# Computed distance to the site's neighbours and change in volume per atom of point defects in crystals that contain nitrogen

This page collects calculated values of distance to the site's neighbours and change in volume per atom for 11 point defects in crystals that contain nitrogen. All calculations were carried out in UPET with PET-MAD-S 1.6.

```
crystal     crystal structure                      defect  mean distance to neighbours (Å)  change in volume (%)
HfTi2N3                  Immm                     16.7% C                            2.167                 1.144
Ca2N                     R-3m                     8.33% C                            2.474                 2.090
GaAlN2                   P3m1  Pb-doped, cell of 32 atoms                            2.136                 3.619
AlIn2AsN2                  Pm                    12.5% Se                            2.540                 7.591
GaInN2                    R3m  Zn-doped, cell of 28 atoms                            2.015                -1.917
Ti2NbN3                I4/mmm  Mo-doped, cell of 30 atoms                            2.165                -0.585
Sc2Al3GaN6               Amm2   C-doped, cell of 24 atoms                            2.122                 0.743
TaWMoN3                  P3m1  Hf-doped, cell of 24 atoms                            2.234                 1.219
ScGaIn4N6                P3m1  Sn-doped, cell of 36 atoms                            2.073                -0.421
In2PN                     R3m   S-doped, cell of 28 atoms                            2.659                 3.602
Sc3In2N5                 C2/m  Zr-doped, cell of 30 atoms                            2.240                 0.962
```

Of all entries, S-doped In2PN shows the largest distance to the site's neighbours (2.659 Å). At the other end stands Zn-doped GaInN2, with 2.015 Å. Crystals with a larger change in volume per atom tend to have a larger distance to the site's neighbours as well, although the trend is not without exceptions. Pb-doped GaAlN2 and Zr-doped Sc3In2N5 run counter to this tendency. Pb-doped GaAlN2 has the larger change in volume per atom of the two, 3.619 % against 0.962 %, but a smaller distance to the site's neighbours, 2.136 Å against 2.240 Å.